For 10 crystals that contain tin, we collect here the formation energy, mean nearest-neighbour distance and density as calculated with PET-OMAD-S using UPET 0.3.1.

| crystal | structure | formation energy (eV/atom) | mean nearest-neighbour distance (Å) | density (g/cm³) |
|---|---|---|---|---|
| Rb2Mg5Sn3 | I4/mmm | −0.2317 | 3.10 | 3.643 |
| Si3Sn3N8 | R3 | −0.3534 | 1.81 | 5.388 |
| Ge5Sn3 | Pm | 0.0817 | 2.55 | 5.482 |
| SiGeSn4N8 | Pm | −0.0487 | 1.89 | 5.530 |
| Sn6Te3SeS2 | Pmmm | −0.3079 | 3.02 | 6.099 |
| Ti3Sn | Cu3Au type | −0.3203 | 2.91 | 6.269 |
| Si2SnPbC2 | P3m1 | 0.4476 | 2.10 | 6.499 |
| Hg2SnPbS4 | Cmmm | −0.2898 | 2.77 | 7.982 |
| Ag3PdSn4 | P2/m | −0.1260 | 2.75 | 8.646 |
| CuPtSn2 | P-3m1 | −0.3508 | 2.65 | 10.703 |

No obvious connection between the mean nearest-neighbour distance and the formation energy emerges from these values.